Each row of the table is one of 6 crystals with the fluorite structure. The columns give the lattice parameter a and density from PBEsol+D4 calculations. VASP was used for all of them.

```json
[
  {"crystal": "NiSi2", "a (Å)": 5.36, "density (g/cm³)": 4.95},
  {"crystal": "HfO2", "a (Å)": 5.01, "density (g/cm³)": 11.14},
  {"crystal": "PbO2", "a (Å)": 5.31, "density (g/cm³)": 10.61},
  {"crystal": "SnO2", "a (Å)": 5.07, "density (g/cm³)": 7.68},
  {"crystal": "SrCl2", "a (Å)": 6.88, "density (g/cm³)": 3.24},
  {"crystal": "MgH2", "a (Å)": 4.70, "density (g/cm³)": 1.69}
]
```

HfO2 has the highest density here, 11.14 g/cm³. MgH2 has the lowest, 1.69 g/cm³. The density and the lattice parameter a show no clear relation in this table. The 3 crystals that contain oxygen have a mean density of 9.81 g/cm³. The others have a mean of 3.29 g/cm³.